**Minimum direct gap and effective electron mass in a set of crystals that contain lead**

For 6 crystals that contain lead the calculated minimum direct gap and effective electron mass are given below. The calculations used PBE+U and were run in SIESTA. These calculations start from structures relaxed earlier with PBEsol.

```
crystal,structure,minimum direct gap (eV),electron mass (mₑ)
CaHf2PbO6,Pmm2,3.3,1.0
BaTi2PbO6,Amm2,2.9,0.9
BaZr2PbO6,I4mm,3.3,0.6
BaSrPb2O6,Imm2,0.4,0.5
BaSn2PbO6,P4/mmm,1.7,0.2
BaSn2PbO6,I4mm,0.8,0.2
```

On the whole, the effective electron mass rises with the minimum direct gap: where the minimum direct gap is larger, the effective electron mass is mostly larger too. For BaSn2PbO6 (P4/mmm) and BaSrPb2O6 the order is different: BaSn2PbO6 (P4/mmm) has the larger minimum direct gap (1.7 eV versus 0.4 eV), while its effective electron mass (0.2 mₑ) is smaller than that of BaSrPb2O6 (0.5 mₑ).